This page collects the formation energy and bulk modulus of 10 crystals of space group Pmm2, as calculated with MACE-MPA-0 in MACE.

| crystal | formation energy (eV/atom) | bulk modulus (GPa) |
|---|---|---|
| CoNiCu2 | 0.04 | 160.24 |
| TaNbCo5Ru | −0.18 | 240.60 |
| ZrPtSiGe | −0.64 | 124.68 |
| AlBSbAs | 0.10 | 79.14 |
| SnPb7 | 0.27 | 24.97 |
| ScIn5N6 | −0.22 | 111.39 |
| ZnCdFeNi | 0.16 | 103.91 |
| AlPt2Mo | −0.56 | 246.24 |
| Al4BiSb3 | −0.10 | 52.15 |
| Ta3Co5Rh2Ru2 | −0.29 | 260.86 |

The bulk modulus ranges from 24.97 GPa for SnPb7 up to 260.86 GPa for Ta3Co5Rh2Ru2. Crystals with a higher bulk modulus mostly show a lower formation energy, with some exceptions. This does not hold for CoNiCu2 and ScIn5N6. The bulk modulus of CoNiCu2 is higher (160.24 GPa against 111.39 GPa), but its formation energy of 0.04 eV/atom is higher than the −0.22 eV/atom of ScIn5N6. Likewise, TaNbCo5Ru and ZrPtSiGe do not follow the trend. The bulk modulus of TaNbCo5Ru is higher, at 240.60 GPa against 124.68 GPa for ZrPtSiGe, yet the formation energy of TaNbCo5Ru, −0.18 eV/atom, is higher than that of ZrPtSiGe, −0.64 eV/atom. The mean bulk modulus is 220.57 GPa for the 3 crystals that contain cobalt and 106.07 GPa for all the others. It should be kept in mind that this sort of calculation does not establish whether the crystals can be made, and some are purely hypothetical.